### Table of formation energy and mean nearest-neighbour distance: crystals of three elements

This memo covers 11 crystals of three elements. Their formation energy and mean nearest-neighbour distance were calculated with SIESTA 5.4.2 using LDA, and the results are tabulated below.

```
crystal            formation energy (eV/atom)  mean nearest-neighbour distance (Å)
Mn2WSn (Heusler)                       0.1371                               2.5922
Zn4Te3Se (Pm-3m)                      -0.1647                               2.7550
GeSiC2 (P-6m2)                         0.6898                               1.8222
NbSbI (P3m1)                          -0.2835                               2.7990
Ga2InP3 (Cm)                          -0.3123                               2.3761
NiRh2S4 (spinel)                      -0.7271                               2.1981
CoCu2Sn (Heusler)                      0.2227                               2.5627
GePb6C5 (P31m)                         1.3895                               2.3219
AlInP2 (Pmc2_1)                       -0.3998                               2.4002
CdSnO2 (P2_1/m)                       -1.3022                               2.1246
PtSn3S8 (C2/m)                        -0.5518                               2.5010
```

The mean nearest-neighbour distance and the formation energy do not appear to be related in any consistent way here. At the top of the range for mean nearest-neighbour distance is NbSbI, with 2.7990 Å. At the bottom is GeSiC2, with 1.8222 Å.